Calculations with PBEsol in the unnamed code were made for 16 crystals of space group P6_3/mmc that contain nitrogen, and the elastic constant C33, lattice parameter a and elastic constant C11 obtained from them are listed below.

```
crystal  C33 (GPa)  a (Å)  C11 (GPa)
TaMoN2      832.21   2.88      656.1
WN          823.13   2.83      706.0
TaN         819.55   2.91      601.2
MoN         812.09   2.83      653.0
NbMoN2      809.09   2.88      623.4
LuTaN2      547.42   3.12      528.6
YTaN2       521.27   3.15      481.2
YNbN2       520.78   3.16      458.4
ZrHfN2      504.76   3.17      524.2
V2AlN       357.97   2.85      356.7
Ti2AlN      304.95   2.96      330.3
CdWN2       283.73   2.95      475.9
Hf2AlN      273.79   3.17      314.0
Zr2AlN      254.20   3.22      281.1
Zr2TiN      252.94   3.17      256.8
MgSc2N      150.71   3.20      166.9
```

As a tendency, the elastic constant C11 decreased across the table as the lattice parameter a increased. An exception was found in LuTaN2 and V2AlN. Although the lattice parameter a was larger for LuTaN2 (3.12 Å) than for V2AlN (2.85 Å), the elastic constant C11 of LuTaN2 was higher: 528.6 GPa against 356.7 GPa. No consistent rise or fall of the lattice parameter a appeared in the series Ti2AlN 2.96 Å, Zr2AlN 3.22 Å, Hf2AlN 3.17 Å, although only one element changed, down its group. The 3 crystals that contain molybdenum had a mean lattice parameter a of 2.86 Å, the others one of 3.07 Å.